**Crystals of space group P-3m1: transverse speed of sound and bulk modulus**

Values of transverse speed of sound and bulk modulus were computed with MACE-MPA-0 in MACE 0.3.16 for 8 crystals of space group P-3m1. They are listed below.

| crystal | transverse speed of sound (km/s) | bulk modulus (GPa) |
|---|---|---|
| Pb3SeS2 | 1.78 | 47.41 |
| Lu3Sb2S | 2.15 | 70.55 |
| ZrPb2O6 | 2.30 | 85.69 |
| Nb3CS2 | 3.16 | 167.18 |
| Zr2NbO6 | 3.75 | 248.61 |
| Zr2TiN3 | 4.43 | 256.54 |
| WMo3N4 | 4.44 | 438.52 |
| Sc5GaN6 | 5.40 | 198.88 |

The bulk modulus ranges from 47.41 GPa for Pb3SeS2 to 438.52 GPa for WMo3N4. Crystals with a higher bulk modulus mostly also have a higher transverse speed of sound. The trend is broken by Zr2TiN3 and Sc5GaN6. With 256.54 GPa, Zr2TiN3 has a higher bulk modulus than Sc5GaN6 with 198.88 GPa, but the transverse speed of sound of Zr2TiN3 (4.43 km/s) is lower than that of Sc5GaN6 (5.40 km/s). The 3 crystals that contain nitrogen have a mean bulk modulus of 297.98 GPa. For the others, the mean is 123.89 GPa.